I ran WC calculations in SIESTA for 7 films that contain oxygen, and the table collects their ionisation energy, electron affinity and minimum direct gap. I used structures that had already been relaxed with PBE.

| crystal | crystal structure | film | ionisation energy (eV) | electron affinity (eV) | minimum direct gap (eV) |
|---|---|---|---|---|---|
| HgSnCO(11-20) | R3m | 10.9 Å | 5.02 | 4.6 | 0.4 |
| MgZnO2(11-20) | P3m1 | 4.9 Å | 5.39 | 3.1 | 2.3 |
| ZrO2(100) | P4_2/nmc | 7.2 Å | 6.00 | 2.5 | 3.5 |
| GaInO3(0001) | R-3 | 14.3 Å | 6.15 | 4.6 | 1.5 |
| Na2TaNbO6(11-20) | R-3 | 8.3 Å | 6.19 | 3.8 | 2.3 |
| Li2TaNbO6(11-20) | R-3 | 5.2 Å | 6.61 | 3.1 | 3.5 |
| ZrHfO4(100) | P2_1 | 15.3 Å | 7.10 | 3.7 | 3.4 |

Crystals with a larger minimum direct gap mostly have a smaller electron affinity, though not in every case. ZrHfO4(100) does not fit the trend. Compared with MgZnO2(11-20), its minimum direct gap is larger (3.4 eV against 2.3 eV), while its electron affinity is larger (3.7 eV against 3.1 eV).